Computed effective electron mass and mean nearest-neighbour distance of crystals of space group Cc

This table gives the effective electron mass and mean nearest-neighbour distance of 11 crystals of space group Cc. The values are results of calculations with PBEsol in Quantum ESPRESSO 7.5.

```
crystal	electron mass (mₑ)	mean nearest-neighbour distance (Å)
Cd4SiS6	0.18	2.34
ZnInSiN3	0.23	1.85
AlInO3	0.39	1.83
AlInSe3	0.15	2.41
In2S3	0.19	2.46
Zn3AlGaN4	0.23	1.88
Si2GeN4	0.51	1.75
SiGeN2O	0.43	1.70
AlGaSe3	0.16	2.38
Mg2SiGeO6	0.42	1.75
LaScBe2O5	1.28	1.74
```

The mean nearest-neighbour distance reaches its maximum for In2S3 and its minimum for SiGeN2O. The two values are 2.46 Å and 1.70 Å. An inverse trend is visible. Crystals with a larger mean nearest-neighbour distance mostly show a smaller effective electron mass. Compare In2S3 and AlGaSe3. The mean nearest-neighbour distance of In2S3 is larger, at 2.46 Å against 2.38 Å. Yet its effective electron mass is larger: 0.19 mₑ against 0.16 mₑ. Compare Si2GeN4 and LaScBe2O5. Their mean nearest-neighbour distance is nearly the same, 1.75 Å and 1.74 Å. Their effective electron mass, however, differs clearly: 0.51 mₑ and 1.28 mₑ.